Substitution energy, distance to the site's neighbours and change in volume per atom, computed for cadmium-doped crystals

So what's in the table: 16 cadmium-doped crystals, with substitution energy, distance to the site's neighbours and change in volume per atom for each, worked out using PET-OMat-S in UPET.

```
crystal       crystal structure                      defect  substitution energy (eV)  mean distance to neighbours (Å)  change in volume (%)
Ta2O5                      C2/c  Cd-doped, cell of 28 atoms                     11.81                           2.2268                  3.68
AlGa3In2N6                 P3m1  Cd-doped, cell of 48 atoms                      4.36                           2.2317                  1.95
Mg2GeO4                  spinel  Cd-doped, cell of 56 atoms                      4.17                           2.2566                  1.72
MgZn3O4                    P3m1  Cd-doped, cell of 32 atoms                      3.51                           2.1825                  2.17
EuY2Se4                   I-42d  Cd-doped, cell of 28 atoms                      3.30                           3.1239                  0.88
GaInN2                    I-42d  Cd-doped, cell of 32 atoms                      3.03                           2.2236                  2.34
TiAlRu2                 Heusler  Cd-doped, cell of 32 atoms                      3.03                           2.7268                  1.40
In3TlN4                    P3m1  Cd-doped, cell of 32 atoms                      1.75                           2.2678                  0.27
Mg2CuAgSb2                  R3m  Cd-doped, cell of 24 atoms                      0.83                           2.9310                  3.84
Ti3In                  P6_3/mmc  Cd-doped, cell of 24 atoms                      0.69                           2.9605                 -0.12
InAs                zinc blende  Cd-doped, cell of 32 atoms                      0.57                           2.6688                 -0.26
Al3Ga2Sb5                    C2  Cd-doped, cell of 30 atoms                      0.47                           2.8111                  1.07
Al2In3Sb3As2                R3m  Cd-doped, cell of 30 atoms                      0.15                           2.8021                  0.80
InCuTe2                   I-42d  Cd-doped, cell of 32 atoms                      0.01                           2.8449                 -0.39
CsAl3                     I-4m2  Cd-doped, cell of 24 atoms                      0.01                           2.7238                  1.11
CaLiSn                    P-6m2  Cd-doped, cell of 36 atoms                     -0.10                           2.9089                  0.14
```

Roughly speaking, crystals with a higher substitution energy tend to have a larger change in volume per atom too. It doesn't hold for Cd-doped Mg2GeO4 compared with Cd-doped Mg2CuAgSb2. Its substitution energy is higher (4.17 eV against 0.83 eV), yet its change in volume per atom, at 1.72 %, is smaller than that of Cd-doped Mg2CuAgSb2, at 3.84 %. We treat the defects as neutral, with energies for atoms exchanged with the pure elements.